The band gap and mean nearest-neighbour distance of crystals of space group C2/m that contain bismuth

Calculations with Quantum ESPRESSO at the PBEsol level furnish the band gap and mean nearest-neighbour distance of the 11 crystals of space group C2/m that contain bismuth collected in the following table.

```
crystal    band gap (eV)  mean nearest-neighbour distance (Å)
NaTi2BiO6          2.814                               1.9318
Ba2TaBiO6          2.422                               2.1596
InBiO3             1.594                               2.1701
K2BiSbS4           0.975                               2.8731
BiS2               0.888                               2.4625
ScBiN2             0.321                               2.2610
Mg3Bi2             0.000                               2.9554
BaBiO3             0.000                               2.2626
Bi4AsIO4           0.000                               2.4507
Mg3BiSb            0.000                               2.8946
Bi                 0.000                               3.1806
```

The 5 crystals that contain oxygen have a mean band gap of 1.366 eV, the remainder one of 0.364 eV. A larger mean nearest-neighbour distance tends to go with a smaller band gap in this table. Compare K2BiSbS4 with BaBiO3. With 2.8731 Å against 2.2626 Å, K2BiSbS4 has a larger mean nearest-neighbour distance, yet its band gap of 0.975 eV is larger than the 0.000 eV of BaBiO3.